Table of minimum direct gaps for crystals of space group C2/m

This page collects 9 crystals of space group C2/m together with their minimum direct gaps, which we calculated with LDA using SIESTA. The geometries were taken from an earlier relaxation with PBE+D3(BJ). Unlike the other columns, the mean atomic mass comes straight from the formula rather than from the calculations.

| crystal | minimum direct gap (eV) | mean atomic mass (u) |
|---|---|---|
| GaAuCl4 | 1.24 | 68 |
| Hf4TiS10 | 0.39 | 72 |
| Ga3SeS2 | 1.07 | 59 |
| MgZnCl4 | 4.64 | 39 |
| PtSnSe2S2 | 0.86 | 89 |
| AlAuCl4 | 1.88 | 61 |
| NbS2Cl2 | 1.26 | 46 |
| Mo2SeS3 | 1.43 | 61 |
| InSb2Se4Br | 0.96 | 94 |

Looking at the minimum direct gap, the values span from 0.39 eV for Hf4TiS10 to 4.64 eV for MgZnCl4. On the whole, the minimum direct gap runs against the mean atomic mass: where the mean atomic mass is higher, the minimum direct gap tends to be smaller. One exception to this is AlAuCl4, which has a higher mean atomic mass than NbS2Cl2 (61 u against 46 u), yet its minimum direct gap of 1.88 eV is larger than the 1.26 eV of NbS2Cl2. The 4 crystals that contain chlorine have a mean minimum direct gap of 2.25 eV, while the others average 0.94 eV.